### A table of band gaps for crystals of three elements

Below are 17 crystals of three elements with their band gaps, calculated with r2SCAN+rVV10 using VASP. Unlike the other columns, the mean atomic mass needs no calculation. The formula gives it.

| crystal | structure | mean atomic mass (u) | band gap (eV) |
|---|---|---|---|
| Al2GaN3 | Imm2 | 27.62 | 3.83 |
| ScAlH6 | Fm-3m | 9.75 | 2.73 |
| Mg2BeS3 | P-3m1 | 25.63 | 2.69 |
| YCuCl4 | I-4 | 49.04 | 2.20 |
| BaTeH6 | Fm-3m | 33.87 | 1.56 |
| LaAgS2 | I4_1/amd | 77.72 | 1.33 |
| Zr2Se3S | Pm | 75.24 | 0.69 |
| BAsI6 | R-3m | 105.89 | 0.66 |
| Ge2Sb2Te5 | P-3m1 | 114.09 | 0.32 |
| SrSiI6 | R-3m | 109.64 | 0.17 |
| MgSiS3 | cubic perovskite | 29.71 | 0.00 |
| ZnCd2Te3 | P6/mmm | 112.17 | 0.00 |
| Tl2PtSb2 | Immm | 169.47 | 0.00 |
| GeSb2Te4 | I422 | 118.08 | 0.00 |
| SrTa2As4 | I422 | 107.03 | 0.00 |
| BAsI6 | Fm-3m | 105.89 | 0.00 |
| LaBi2As3 | Cmmm | 130.27 | 0.00 |

Ordering the crystals by rising band gap puts them roughly in order of falling mean atomic mass. The tendency does not hold for BAsI6 (R-3m) and MgSiS3. With 0.66 eV, BAsI6 (R-3m) has a larger band gap than MgSiS3 (0.00 eV), while its mean atomic mass, 105.89 u, is higher than that of MgSiS3 (29.71 u). Here is a further case. BAsI6 (Fm-3m) has a band gap of 0.00 eV and a mean atomic mass of 105.89 u. Ge2Sb2Te5 has a larger band gap of 0.32 eV, yet its mean atomic mass is higher, at 114.09 u.